The table below lists the maximum zone-centre phonon frequency without LO shift, volume per atom, Young's modulus and Debye temperature of 10 crystals that contain iodine, as calculated with MACE-MPA-0 in MACE.

| crystal | max. phonon at Γ, no LO shift (cm⁻¹) | volume per atom (Å³) | Young's modulus (GPa) | elastic Debye temperature (K) |
|---|---|---|---|---|
| CsTlI2 (P4/mmm) | 75.0 | 44.55 | 15.4 | 97.6 |
| Rb3I2Br (P-3m1) | 100.3 | 48.47 | 12.8 | 110.4 |
| KTlI2 (P4/mmm) | 109.6 | 40.26 | 17.1 | 110.0 |
| Ag3I2Br (P-3m1) | 113.4 | 27.82 | 24.0 | 127.7 |
| NaYBiI (P4/mmm) | 142.7 | 32.92 | 45.8 | 184.0 |
| K2TaI6 (Fm-3m) | 149.6 | 42.08 | 15.2 | 109.8 |
| K3I2Cl (P-3m1) | 161.4 | 41.10 | 17.3 | 151.2 |
| Ca4SeCI2 (C2/m) | 347.2 | 27.87 | 56.0 | 267.2 |
| Pt2IN (P-4m2) | 367.4 | 19.29 | 49.2 | 156.4 |
| LiPbIO (C2/m) | 539.1 | 26.98 | 18.3 | 124.5 |

Of the crystals listed, Rb3I2Br has the largest volume per atom, at 48.47 Å³, and Pt2IN the smallest volume per atom, at 19.29 Å³. The table shows a broad inverse tendency: where the volume per atom is larger, the Young's modulus is usually lower. NaYBiI departs from this tendency. Its volume per atom is larger than that of LiPbIO (32.92 Å³ against 26.98 Å³), yet its Young's modulus is higher (45.8 GPa against 18.3 GPa).